## Crystals that contain lutetium: formation energy, density and mean nearest-neighbour distance

This covers 6 crystals that contain lutetium. For each one the table gives formation energy, density and mean nearest-neighbour distance, calculated with PET-OMat-S in UPET.

| crystal | structure | formation energy (eV/atom) | density (g/cm³) | mean nearest-neighbour distance (Å) |
|---|---|---|---|---|
| LuMgZn3In3 | P-4m2 | -0.145 | 7.39 | 3.00 |
| LuAu2 | I4/mmm | -0.911 | 15.69 | 2.96 |
| CsLuScAsC | P4mm | -0.417 | 4.67 | 2.63 |
| DyLuZn17 | R3m | -0.223 | 7.93 | 2.62 |
| LiLu4GaS8 | F-43m | -1.734 | 5.32 | 2.47 |
| LuAlN2 | I4_1/amd | -1.411 | 8.49 | 2.05 |

- Crystals with a higher formation energy mostly have a larger mean nearest-neighbour distance as well. It's a tendency, not a rule.
- Compare DyLuZn17 with LuAu2. DyLuZn17 has a higher formation energy (-0.223 eV/atom against -0.911 eV/atom). Its mean nearest-neighbour distance, though, is smaller: 2.62 Å against 2.96 Å.
- The formation energy ranges from -1.734 eV/atom for LiLu4GaS8 to -0.145 eV/atom for LuMgZn3In3.